Crystals that contain phosphorus compared by band gap, volume per atom, static permittivity and electronic permittivity

For 8 crystals that contain phosphorus we calculated band gap, volume per atom, static permittivity and electronic permittivity with r2SCAN, using the unnamed plane-wave code, and collected the results in the table.

| crystal | structure | band gap (eV) | volume per atom (Å³) | static relative permittivity | electronic relative permittivity |
|---|---|---|---|---|---|
| AlPSe2S2 | C2 | 2.08 | 24.86 | 7.48 | 5.25 |
| MgSiP2 | I-42d | 1.62 | 20.86 | 10.10 | 7.71 |
| Zr2As3PS12 | Pm | 1.42 | 26.97 | 10.61 | 6.08 |
| Al2InAsP2 | Imm2 | 1.69 | 22.92 | 10.85 | 8.41 |
| Mg2Ge2As3P | C2 | 1.46 | 23.97 | 11.73 | 9.58 |
| Al2Ga4P3N3 | C222 | 1.41 | 15.10 | 11.88 | 7.82 |
| NaSnP | P6_3mc | 0.88 | 25.57 | 13.58 | 8.98 |
| Li4Zn4As3P | P-43m | 1.37 | 16.72 | 15.47 | 9.80 |

No crystal here exceeds the band gap of AlPSe2S2, which is 2.08 eV, and none falls below that of NaSnP, which is 0.88 eV. The static permittivity and the band gap tend to move in opposite directions: a higher static permittivity usually comes with a smaller band gap. Al2InAsP2 and MgSiP2 go against this. The static permittivity is 10.85 for Al2InAsP2 and 10.10 for MgSiP2, while the band gap is 1.69 eV for Al2InAsP2 and 1.62 eV for MgSiP2, so Al2InAsP2 has the larger band gap despite its higher static permittivity. Averaged over the 3 crystals that contain aluminium, the band gap is 1.73 eV, against 1.35 eV for the rest.